Each of the 15 films that contain platinum below was calculated with MACE-MPA-0 in MACE, and the table gives the resulting mean nearest-neighbour distance and surface energy.

| crystal | crystal structure | film | mean nearest-neighbour distance (Å) | surface energy (J/m²) |
|---|---|---|---|---|
| GaPt(110) | P2_13 | 3.5 Å | 2.52 | 1.0 |
| Fe2NiPt(110) | Pmmm | 4.2 Å | 2.47 | 1.7 |
| NiPtSiGe(010) | Pmc2_1 | 18.0 Å | 2.36 | 1.5 |
| InPt3(311) | Cu3Au type | 6.0 Å | 2.71 | 1.6 |
| Zr2NiPt(010) | P2_1/m | 4.2 Å | 2.54 | 1.7 |
| PtTeSe(11-20) | P3m1 | 7.8 Å | 2.53 | 0.7 |
| VPt3(100) | I4/mmm | 3.8 Å | 2.57 | 2.0 |
| Cu3Pt(111) | Cu3Au type | 6.5 Å | 2.61 | 1.3 |
| CuPt(11-20) | R-3m | 6.8 Å | 2.60 | 1.8 |
| LuPtBi(110) | half-Heusler | 4.7 Å | 2.72 | 0.8 |
| VCrPt4(100) | C2/m | 8.4 Å | 2.69 | 2.0 |
| Rb4PdPtC4(11-20) | P-3m1 | 5.3 Å | 2.11 | 0.2 |
| PdPtSi2(100) | Pmn2_1 | 5.4 Å | 2.42 | 1.4 |
| CoNiPtRu(110) | P4mm | 7.4 Å | 2.52 | 2.3 |
| CoNiPt2(110) | Pmmm | 6.5 Å | 2.61 | 1.7 |

In this table the surface energy and the mean nearest-neighbour distance show no clear relation. The mean nearest-neighbour distance is largest for LuPtBi(110) (2.72 Å) and smallest for Rb4PdPtC4(11-20) (2.11 Å).